The Debye temperature, effective hole mass and Young's modulus given below for 16 crystals that contain silver were obtained from r2SCAN calculations performed with the unnamed code.

```
crystal             elastic Debye temperature (K)  hole mass (mₑ)  Young's modulus (GPa)
TaAgO3 (R-3c)                               426.6           1.958                  210.5
BaSrAgSbO6 (I-4)                            360.9           1.858                  118.1
TaNbAg2O6 (R3)                              343.1           1.832                  121.3
AgGaS2 (P3m1)                               253.7           0.562                   59.3
Ga2CuAgTeSe3 (P1)                           233.2           0.215                   62.3
ZnAg2SnS4 (Pmn2_1)                          227.0           0.435                   48.3
Ga2CuAgTe3Se (P1)                           217.9           0.188                   59.7
Zn2AlAgTe4 (I-42m)                          212.7           0.294                   55.6
GaAg2BTeSe3 (P1)                            206.9           0.269                   49.4
NaAgTe (P4/nmm)                             175.6           0.290                   35.5
Cu3AgSO (R3m)                               171.8           0.685                   27.7
LiAgCl2 (Pmn2_1)                            139.9           2.130                   13.1
TlAgS (Pnma)                                135.8           0.762                   29.3
BaZrAg2Te4 (Cmm2)                           134.9           0.583                   25.8
Ca2AlAgTe4 (I-42m)                          102.1           2.184                   11.8
Ag4Br3Cl (P-43m)                             69.7           0.708                    5.9
```

The Young's modulus ranges from 5.9 GPa for Ag4Br3Cl to 210.5 GPa for TaAgO3. Crystals with a higher Debye temperature generally also have a higher Young's modulus, although the trend is not without exceptions. ZnAg2SnS4 and Zn2AlAgTe4 depart from this trend: ZnAg2SnS4 has the higher Debye temperature (227.0 K against 212.7 K), yet its Young's modulus is lower (48.3 GPa against 55.6 GPa).